### Calculated minimum direct gap, lattice parameter a and formation energy of crystals of space group R-3m that contain sulfur

The table below lists the minimum direct gap, lattice parameter a and formation energy of 7 crystals of space group R-3m that contain sulfur, calculated at the r2SCAN+rVV10 level with VASP. The column of mean atomic masses is derived from the formulas and is not a result of the calculations.

```
crystal	minimum direct gap (eV)	a (Å)	formation energy (eV/atom)	mean atomic mass (u)
LiYS2	3.35	3.8937	-2.19	39.99
LiInS2	2.31	3.7363	-1.16	46.47
AlSiS	1.88	3.6947	-0.71	29.04
Pb4Bi2Te2S5	0.65	4.2286	-0.58	127.87
Pb4Sb2Te2S5	0.43	4.1858	-0.52	114.45
Pb4As2Te2S5	0.39	4.0762	-0.45	107.24
Pb4P2Te2S5	0.28	4.0145	-0.35	100.48
```

Across the table, the lattice parameter a generally follows the mean atomic mass: where the mean atomic mass is higher, the lattice parameter a is usually larger too. This trend does not hold for every pair, however. Of LiInS2 and LiYS2, LiInS2 has the higher mean atomic mass (46.47 u against 39.99 u), yet its lattice parameter a (3.7363 Å) is smaller than that of LiYS2 (3.8937 Å).